This table holds calculated linear thermal expansion coefficient at 300 K, Grüneisen parameter and bulk modulus for 14 crystals that contain sulfur, obtained with PET-OMAD-S in UPET.

| crystal | linear thermal expansion at 300 K (×10⁻⁶/K) | Grüneisen parameter at 300 K | bulk modulus (GPa) |
|---|---|---|---|
| MgCd2TeS2 (P3m1) | 5 | 0.51 | 49.2 |
| LuTlS2 (R-3m) | 8 | 0.67 | 50.0 |
| Zn4TeS3 (P-43m) | 6 | 0.71 | 66.8 |
| ZnBeS2 (P3m1) | 6 | 0.73 | 84.5 |
| WTeS (F-43m) | 6 | 0.75 | 67.1 |
| Zn2SeS (P3m1) | 7 | 0.79 | 69.8 |
| LiNbS2 (P6_3/mmc) | 13 | 1.31 | 80.4 |
| Sr2SeS (P4/mmm) | 13 | 1.38 | 48.7 |
| SiS2 (P3_221) | 22 | 1.39 | 35.2 |
| Li8Se3S (Pm-3m) | 29 | 1.40 | 34.3 |
| K7NaS4 (P-43m) | 30 | 1.47 | 21.3 |
| Mg5Se4S (Immm) | 18 | 1.80 | 64.6 |
| Sr2TeS (P4/mmm) | 19 | 1.99 | 45.2 |
| PbSnS2 (R-3m) | 29 | 2.87 | 54.4 |

A larger linear thermal expansion coefficient at 300 K tended to go with a larger Grüneisen parameter. One exception was LuTlS2: its linear thermal expansion coefficient at 300 K was larger than that of WTeS (8 ×10⁻⁶/K against 6 ×10⁻⁶/K), yet its Grüneisen parameter was smaller (0.67 against 0.75). The linear thermal expansion coefficient at 300 K ranged from 5 ×10⁻⁶/K for MgCd2TeS2 to 30 ×10⁻⁶/K for K7NaS4.